**On the change in volume per atom and distance to the site's neighbours of tantalum-doped crystals**

The following table gives calculated values of the change in volume per atom and distance to the site's neighbours for 9 tantalum-doped crystals. All calculations were carried out with SevenNet-l3i5+D3(BJ) in SevenNet 0.13.0.

| crystal | crystal structure | defect | change in volume (%) | mean distance to neighbours (Å) |
|---|---|---|---|---|
| ZrHfO4 | P-4m2 | Ta-doped, cell of 24 atoms | -0.285 | 1.93 |
| ZrHf3Se5S3 | P3m1 | Ta-doped, cell of 36 atoms | -1.413 | 2.55 |
| Hf2Se3S | P3m1 | Ta-doped, cell of 24 atoms | -1.977 | 2.56 |
| Ti2SiGeO8 | Immm | Ta-doped, cell of 36 atoms | 1.437 | 1.98 |
| SrTiO3 | I4/mcm | Ta-doped, cell of 40 atoms | -0.741 | 2.64 |
| GeSnSe3S | P3m1 | Ta-doped, −1.6% biaxial strain in the (0001) plane, cell of 24 atoms | -1.136 | 2.54 |
| MoS2 | R3m | Ta-doped, cell of 36 atoms | 0.406 | 2.44 |
| MoSnS4 | P-6m2 | Ta-doped, cell of 24 atoms | 0.068 | 2.47 |
| Mg3Nb6O11 | P-3m1 | Ta-doped, cell of 40 atoms | -0.038 | 2.11 |

The largest distance to the site's neighbours in the table was that of Ta-doped SrTiO3, 2.64 Å, and the smallest was that of Ta-doped ZrHfO4, 1.93 Å. The change in volume per atom and the distance to the site's neighbours largely ran against each other: a larger change in volume per atom usually came with a smaller distance to the site's neighbours. An exception was found in Ta-doped MoS2 and Ta-doped ZrHfO4. Although the change in volume per atom was larger for Ta-doped MoS2 (0.406 %) than for Ta-doped ZrHfO4 (-0.285 %), the distance to the site's neighbours of Ta-doped MoS2 was larger: 2.44 Å against 1.93 Å. Ta-doped SrTiO3 and Ta-doped ZrHf3Se5S3 also ran against the tendency. Ta-doped SrTiO3 had the larger change in volume per atom, -0.741 % against -1.413 %, but its distance to the site's neighbours was larger, 2.64 Å compared with 2.55 Å.